In this example, VASP 6.6.1 and r2SCAN were used to calculate the ionisation energy and minimum direct gap for 11 films with (110) faces, and the results are collected in the table below. One detail to keep in mind is that the crystal structures were relaxed with PBE before these calculations were made.

| crystal | crystal structure | film | ionisation energy (eV) | minimum direct gap (eV) |
|---|---|---|---|---|
| GaN(110) | zinc blende | 9.7 Å | 6.00 | 1.88 |
| GaSb(110) | – | 9 Å, Sb at the surface | 4.75 | 1.12 |
| CdSe(110) | zinc blende | 11.0 Å | 5.97 | 1.61 |
| BaCl2(110) | fluorite | 7.7 Å | 6.26 | 5.31 |
| ScN(110) | rock salt | 11.2 Å | 3.31 | 0.43 |
| PtSnSe4(110) | Imma | 5.4 Å | 5.50 | 0.32 |
| Si4SeO7(110) | – | 12 Å, Se at the surface | 6.87 | 3.17 |
| BN(110) | zinc blende | 16.7 Å | 6.95 | 3.65 |
| SnO2(110) | I-42d | 6.2 Å | 8.08 | 2.09 |
| InBi(110) | – | 10 Å, Bi at the surface | 4.31 | 0.32 |
| SiGe(110) | zinc blende | 9.9 Å, H-capped | 4.70 | 1.35 |

One trend stands out: when the ionisation energy is higher, the minimum direct gap is in most cases larger too. Looking closely, SnO2(110) and BaCl2(110) do not fit the pattern. The ionisation energy is 8.08 eV for SnO2(110) and 6.26 eV for BaCl2(110), while the minimum direct gap is 2.09 eV for SnO2(110) and 5.31 eV for BaCl2(110), so the minimum direct gap of SnO2(110) is smaller.